### Band gaps of crystals of three elements

The following table contains calculated values of the band gaps for 13 crystals of three elements. The calculations were carried out in VASP with mTASK. All calculations were performed on structures previously relaxed with HSE06+D3. The mean atomic mass in the table is not a result of the calculations but follows from the formula.

| crystal | band gap (eV) | mean atomic mass (u) |
|---|---|---|
| MgH6C2 (P2_1/c) | 7.1 | 6.04 |
| ZnH6C2 (P2_1/c) | 7.0 | 10.61 |
| CSO (R3m) | 6.5 | 20.02 |
| HgH6C2 (P2_1/c) | 6.4 | 25.63 |
| CuCN (P6mm) | 2.7 | 29.85 |
| SeCO (R3m) | 5.7 | 35.66 |
| AgCN (P6mm) | 3.6 | 44.63 |
| SiSeS (P2/m) | 1.7 | 46.37 |
| TeCO (R3m) | 4.4 | 51.87 |
| Mg2Al2Se5 (P-3m1) | 3.2 | 55.27 |
| Mo2SeS3 (Pm) | 1.4 | 61.18 |
| NbBr2O (C2) | 1.5 | 67.18 |
| AuCN (P6mm) | 2.9 | 74.33 |

For most entries, a larger band gap is accompanied by a lower mean atomic mass. This does not hold for TeCO and CuCN. The band gap of TeCO is larger (4.4 eV against 2.7 eV), but its mean atomic mass is higher (51.87 u against 29.85 u).

Along CuCN 2.7 eV, AgCN 3.6 eV, AuCN 2.9 eV, where only one element moves down its group, the band gap does not follow a single direction. The largest band gap in the table is found for MgH6C2 (7.1 eV), the smallest for Mo2SeS3 (1.4 eV). The 3 crystals that contain hydrogen have a mean band gap of 6.8 eV, the others one of 3.4 eV.